For 8 crystals that contain gallium, longitudinal speed of sound, elastic constant C33 and estimated Vickers hardness were computed with UPET at the PET-OMat-S level and are collected below.

```json
[
  {"crystal": "AlGa2InSb4", "structure": "P-4m2", "longitudinal speed of sound (km/s)": 3.83, "C33 (GPa)": 64.4, "estimated Vickers hardness (GPa)": 4},
  {"crystal": "Al3GaSb3As", "structure": "R3m", "longitudinal speed of sound (km/s)": 4.60, "C33 (GPa)": 105.5, "estimated Vickers hardness (GPa)": 5},
  {"crystal": "Ga2InAs3", "structure": "P3m1", "longitudinal speed of sound (km/s)": 4.32, "C33 (GPa)": 112.5, "estimated Vickers hardness (GPa)": 5},
  {"crystal": "Ga4SbAs2P", "structure": "P-42m", "longitudinal speed of sound (km/s)": 4.67, "C33 (GPa)": 93.6, "estimated Vickers hardness (GPa)": 6},
  {"crystal": "AlGa2In2P5", "structure": "R3m", "longitudinal speed of sound (km/s)": 5.49, "C33 (GPa)": 143.6, "estimated Vickers hardness (GPa)": 6},
  {"crystal": "Al2Ga3InN6", "structure": "P31m", "longitudinal speed of sound (km/s)": 7.54, "C33 (GPa)": 333.2, "estimated Vickers hardness (GPa)": 16},
  {"crystal": "Al2GaB2N5", "structure": "R3m", "longitudinal speed of sound (km/s)": 9.65, "C33 (GPa)": 591.8, "estimated Vickers hardness (GPa)": 17},
  {"crystal": "Al2Ga3BN6", "structure": "P3m1", "longitudinal speed of sound (km/s)": 8.71, "C33 (GPa)": 427.5, "estimated Vickers hardness (GPa)": 19}
]
```

With 9.65 km/s, the longitudinal speed of sound of Al2GaB2N5 is the highest in the set. At the other end, AlGa2InSb4 has 3.83 km/s. In general, estimated Vickers hardness and longitudinal speed of sound rise together in this set. This does not hold for Al2Ga3BN6 and Al2GaB2N5: Al2Ga3BN6 has the higher estimated Vickers hardness (19 GPa against 17 GPa), but its longitudinal speed of sound is lower (8.71 km/s against 9.65 km/s). On average, longitudinal speed of sound is 8.63 km/s for the 3 crystals that contain nitrogen and 4.58 km/s for the rest.